### Lattice parameter a and density of states near the Fermi level of crystals of space group P3m1 that contain nitrogen

Calculated lattice parameter a and density of states near the Fermi level of 9 crystals of space group P3m1 that contain nitrogen (r2SCAN, VASP). Mean atomic masses follow from the formulas, not from the calculations.

```
crystal    a (Å)  mean atomic mass (u)  DOS within 0.2 eV of the Fermi level (states/eV per atom)
V4CN3       3.04                  32.2                                                       0.69
HfTiVN3     3.07                  53.2                                                       0.48
HfW2CN2     3.07                  97.7                                                       0.42
HfTaWN3     3.10                  97.6                                                       0.38
ZrCr2MoN4   2.96                  43.4                                                       0.36
AlWCN       3.11                  59.2                                                       0.23
Ga4SbN3     3.17                  55.3                                                       0.12
In3AsPN     4.02                  77.4                                                       0.09
AlGa2PN2    3.39                  37.6                                                       0.06
```

On the whole, the lattice parameter a is smaller where the density of states near the Fermi level is higher. HfTiVN3 is an exception: its density of states near the Fermi level is higher than that of ZrCr2MoN4 (0.48 states/eV per atom against 0.36 states/eV per atom), yet its lattice parameter a is larger (3.07 Å against 2.96 Å). At 4.02 Å, the lattice parameter a of In3AsPN is the largest lattice parameter a in the table. At 2.96 Å, that of ZrCr2MoN4 is the smallest lattice parameter a.